For 15 crystals that contain oxygen, the table gives the maximum zone-centre phonon frequency without LO shift and mean nearest-neighbour distance as calculated with r2SCAN in the unnamed code.

```json
[
  {"crystal": "Ba2HfTiO6 (Pmm2)", "max. phonon at Γ, no LO shift (cm⁻¹)": 712.28, "mean nearest-neighbour distance (Å)": 2.14},
  {"crystal": "MgTa2O6 (C2/m)", "max. phonon at Γ, no LO shift (cm⁻¹)": 872.86, "mean nearest-neighbour distance (Å)": 1.88},
  {"crystal": "AlIn2Cu3O6 (C2/m)", "max. phonon at Γ, no LO shift (cm⁻¹)": 707.07, "mean nearest-neighbour distance (Å)": 1.90},
  {"crystal": "La2CdSiO6 (R-3)", "max. phonon at Γ, no LO shift (cm⁻¹)": 733.35, "mean nearest-neighbour distance (Å)": 1.97},
  {"crystal": "BaLiBiTeO6 (F-43m)", "max. phonon at Γ, no LO shift (cm⁻¹)": 736.11, "mean nearest-neighbour distance (Å)": 2.11},
  {"crystal": "As2SeO2 (I4/mmm)", "max. phonon at Γ, no LO shift (cm⁻¹)": 443.85, "mean nearest-neighbour distance (Å)": 2.29},
  {"crystal": "Sr6SnO8 (Fm-3m)", "max. phonon at Γ, no LO shift (cm⁻¹)": 505.20, "mean nearest-neighbour distance (Å)": 2.35},
  {"crystal": "AlWO4 (C2/m)", "max. phonon at Γ, no LO shift (cm⁻¹)": 895.01, "mean nearest-neighbour distance (Å)": 1.90},
  {"crystal": "Sr2MgBiO6 (Fm-3m)", "max. phonon at Γ, no LO shift (cm⁻¹)": 718.75, "mean nearest-neighbour distance (Å)": 2.20},
  {"crystal": "NaTe2O6 (Fd-3m)", "max. phonon at Γ, no LO shift (cm⁻¹)": 606.47, "mean nearest-neighbour distance (Å)": 2.10},
  {"crystal": "PbO2 (rutile)", "max. phonon at Γ, no LO shift (cm⁻¹)": 639.21, "mean nearest-neighbour distance (Å)": 2.17},
  {"crystal": "SiSn3O8 (Cmmm)", "max. phonon at Γ, no LO shift (cm⁻¹)": 812.47, "mean nearest-neighbour distance (Å)": 1.90},
  {"crystal": "Mg2SnO4 (Imma)", "max. phonon at Γ, no LO shift (cm⁻¹)": 655.97, "mean nearest-neighbour distance (Å)": 2.02},
  {"crystal": "SnO2 (C222_1)", "max. phonon at Γ, no LO shift (cm⁻¹)": 948.48, "mean nearest-neighbour distance (Å)": 1.93},
  {"crystal": "Sr2TaBiO6 (Pmm2)", "max. phonon at Γ, no LO shift (cm⁻¹)": 787.38, "mean nearest-neighbour distance (Å)": 2.09}
]
```

Crystals with a higher maximum zone-centre phonon frequency without LO shift mostly have a smaller mean nearest-neighbour distance. Sr2TaBiO6 and AlIn2Cu3O6 run against this tendency. Sr2TaBiO6 has the higher maximum zone-centre phonon frequency without LO shift, 787.38 cm⁻¹ against 707.07 cm⁻¹, but its mean nearest-neighbour distance, 2.09 Å, is larger than the 1.90 Å of AlIn2Cu3O6. Likewise, Sr2MgBiO6 has a higher maximum zone-centre phonon frequency without LO shift than NaTe2O6 (718.75 cm⁻¹ vs. 606.47 cm⁻¹) and nevertheless a larger mean nearest-neighbour distance (2.20 Å vs. 2.10 Å). The mean nearest-neighbour distance ranges from 1.88 Å for MgTa2O6 to 2.35 Å for Sr6SnO8.